The table below holds 12 films that contain selenium. Its columns give the minimum direct gap, ionisation energy and electron affinity. The values come from calculations with r2SCAN in the unnamed plane-wave code. The crystal structures were relaxed beforehand with PBE.

```json
[
  {"crystal": "Li3PSe2S2(100)", "crystal structure": "P-42_1m", "film": "9.2 Å", "minimum direct gap (eV)": 2.42, "ionisation energy (eV)": 6.2, "electron affinity (eV)": 3.9},
  {"crystal": "K2Au2GeSe4(001)", "crystal structure": "Fddd", "film": "11.8 Å", "minimum direct gap (eV)": 1.99, "ionisation energy (eV)": 5.2, "electron affinity (eV)": 3.3},
  {"crystal": "Cd4SeS3(11-20)", "crystal structure": "P3m1", "film": "10.6 Å", "minimum direct gap (eV)": 1.96, "ionisation energy (eV)": 6.2, "electron affinity (eV)": 4.2},
  {"crystal": "ZnCdTeSe(11-20)", "crystal structure": "R3m", "film": "6.6 Å", "minimum direct gap (eV)": 1.92, "ionisation energy (eV)": 5.7, "electron affinity (eV)": 3.8},
  {"crystal": "Cd5Te4Se(010)", "crystal structure": "R3m", "film": "9.3 Å", "minimum direct gap (eV)": 1.73, "ionisation energy (eV)": 5.7, "electron affinity (eV)": 3.9},
  {"crystal": "BiSbSe3(100)", "crystal structure": "Pnma", "film": "17.4 Å", "minimum direct gap (eV)": 1.34, "ionisation energy (eV)": 5.5, "electron affinity (eV)": 4.3},
  {"crystal": "ZrCdSeC(11-20)", "crystal structure": "P3m1", "film": "8.0 Å", "minimum direct gap (eV)": 1.34, "ionisation energy (eV)": 4.7, "electron affinity (eV)": 3.6},
  {"crystal": "PtTeSe(11-20)", "crystal structure": "P3m1", "film": "3.9 Å", "minimum direct gap (eV)": 1.18, "ionisation energy (eV)": 4.9, "electron affinity (eV)": 4.2},
  {"crystal": "CdHgTeSe(11-20)", "crystal structure": "P3m1", "film": "11.4 Å", "minimum direct gap (eV)": 1.15, "ionisation energy (eV)": 5.5, "electron affinity (eV)": 4.3},
  {"crystal": "PdSeS(100)", "crystal structure": "Pca2_1", "film": "11.7 Å", "minimum direct gap (eV)": 0.78, "ionisation energy (eV)": 5.3, "electron affinity (eV)": 4.6},
  {"crystal": "Cu2GeSe3(100)", "crystal structure": "Imm2", "film": "4.0 Å", "minimum direct gap (eV)": 0.76, "ionisation energy (eV)": 4.9, "electron affinity (eV)": 4.2},
  {"crystal": "Sn4PbTe4Se(110)", "crystal structure": "I4mm", "film": "6.4 Å", "minimum direct gap (eV)": 0.75, "ionisation energy (eV)": 4.2, "electron affinity (eV)": 3.5}
]
```

The mean ionisation energy is 5.9 eV for the 3 crystals that contain sulfur. It is 5.1 eV for the others. Crystals with a larger minimum direct gap mostly have a higher ionisation energy as well. This is a tendency, not a strict rule. One exception is ZrCdSeC(11-20) against PdSeS(100). ZrCdSeC(11-20) has the larger minimum direct gap (1.34 eV against 0.78 eV). Yet its ionisation energy is lower: 4.7 eV against 5.3 eV.